# Table of distance to the site's neighbours, substitution energy and change in volume per atom for point defects in crystals that contain magnesium

Values of distance to the site's neighbours, substitution energy and change in volume per atom for 11 point defects in crystals that contain magnesium. They were calculated in MACE 0.3.16 with MACE-MPA-0.

```
crystal     crystal structure                                                               defect  mean distance to neighbours (Å)  substitution energy (eV)  change in volume (%)
MgHfSi2O7                  C2                                           Al-doped, cell of 44 atoms                            1.993                       0.7                  -1.8
MgO2                     Pa-3                                           Li-doped, cell of 48 atoms                            2.181                       2.7                   0.1
Mg4Te2SeS                  Pm                                           Bi-doped, cell of 32 atoms                            2.817                       2.7                   2.4
MgCr5Se8                F-43m                                           Mo-doped, cell of 28 atoms                            2.461                       1.5                   0.8
MgCd3S4                P2_1/m                                            P-doped, cell of 32 atoms                            2.694                       1.6                   0.3
Mg2SiGeN4                P2_1                                            O-doped, cell of 32 atoms                            2.044                      -2.4                   0.3
Mg2ZnCdTe4               P3m1                                           Sb-doped, cell of 32 atoms                            3.036                       1.9                   0.8
MgHgS2                  P-4m2                                           Au-doped, cell of 32 atoms                            2.528                       0.9                  -0.7
Li2Mg                    Cmcm                                           Sn-doped, cell of 36 atoms                            3.127                      -1.2                  -1.4
MgGeP2                  I-42d                                           Be-doped, cell of 40 atoms                            2.257                       0.8                  -1.9
MgScGaSnN4                 Pm  Si-doped, +3.6% biaxial strain in the (100) plane, cell of 32 atoms                            2.445                       3.5                   3.1
```

Si-doped MgScGaSnN4 has the highest substitution energy in the table, 3.5 eV. O-doped Mg2SiGeN4 has the lowest substitution energy, -2.4 eV. There is a tendency here. Crystals with a larger change in volume per atom usually have a higher substitution energy. An example that breaks the trend is Mo-doped MgCr5Se8, whose change in volume per atom of 0.8 % is larger than the 0.1 % of Li-doped MgO2, but whose substitution energy of 1.5 eV is lower than the 2.7 eV of Li-doped MgO2. Defects: neutral. Reference for exchanged atoms: the pure elements.